Crystals of three elements compared by shear modulus and elastic constant C33

For 18 crystals of three elements we calculated the shear modulus and elastic constant C33 with MACE-MPA-0, using MACE. The results are collected in the table below.

```
crystal	structure	shear modulus (GPa)	C33 (GPa)
Si3GeSn2	I-4m2	28	99
NbVN2	P321	79	483
Hf3NbC4	R-3m	198	550
TaMnP2	P-3m1	84	260
Zr4HfO10	R-3m	86	291
InNi6Sn	P-6m2	63	274
CoNiRu2	R-3m	128	408
Li6CS	P-6m2	19	115
ZnCdTe2	I-42d	16	50
ZrWC2	P3m1	25	227
MnCdSe2	R-3m	26	97
Fe3PdPt	P4mm	69	200
InCo4Ge3	R3	61	215
MnFe3N	P4/mmm	101	353
ScGaN2	P3m1	43	170
MgP2O6	P4_2/mnm	162	601
Fe2Ni9Pt	P4/mmm	97	304
Gd2AsO2	I4/mmm	14	133
```

- Sorting by elastic constant C33 and by shear modulus gives broadly similar orders, since crystals with a higher elastic constant C33 tend to have a higher shear modulus.
- When NbVN2 and Fe2Ni9Pt are compared, the tendency is reversed: NbVN2 has the higher elastic constant C33, 483 GPa against 304 GPa, yet its shear modulus is lower, 79 GPa against 97 GPa.
- The highest shear modulus in the table belongs to Hf3NbC4, and the lowest shear modulus belongs to Gd2AsO2.